Results for crystals that contain silicon: Young's modulus, elastic constant C12, Poisson's ratio and density

The Young's modulus, elastic constant C12, Poisson's ratio and density in the following table are calculated values. They were obtained with PET-OMAD-S in UPET for 10 crystals that contain silicon.

| crystal | structure | Young's modulus (GPa) | C12 (GPa) | Poisson's ratio | density (g/cm³) |
|---|---|---|---|---|---|
| Ir3Si2 | P-3m1 | 254.34 | 184.27 | 0.33 | 14.987 |
| TiPtSi | half-Heusler | 182.14 | 147.41 | 0.33 | 9.035 |
| LiPd2Si | Heusler | 96.15 | 147.08 | 0.40 | 8.155 |
| W2Si3C5 | I-4m2 | 144.75 | 104.53 | 0.39 | 7.513 |
| HfSiC2 | R3m | 147.53 | 94.35 | 0.35 | 7.339 |
| Ta3Si5C8 | P-4 | 220.54 | 154.72 | 0.32 | 6.881 |
| La3Si2N3O4 | I-4m2 | 155.71 | 218.30 | 0.32 | 6.759 |
| MnSi | CsCl type | 261.68 | 190.90 | 0.31 | 6.504 |
| SiSn7 | P3m1 | 49.56 | 31.48 | 0.31 | 5.451 |
| SiSe2 | P4_12_12 | 37.20 | 3.55 | 0.15 | 4.090 |

With 0.40, the Poisson's ratio of LiPd2Si is the highest in this table. The Poisson's ratio of SiSe2, 0.15, is the lowest. If you compare the density and the Poisson's ratio column, you will see that a higher density mostly goes with a higher Poisson's ratio. One exception is Ir3Si2, whose density of 14.987 g/cm³ is higher than the 7.513 g/cm³ of W2Si3C5, whilst its Poisson's ratio, 0.33, is lower than 0.39.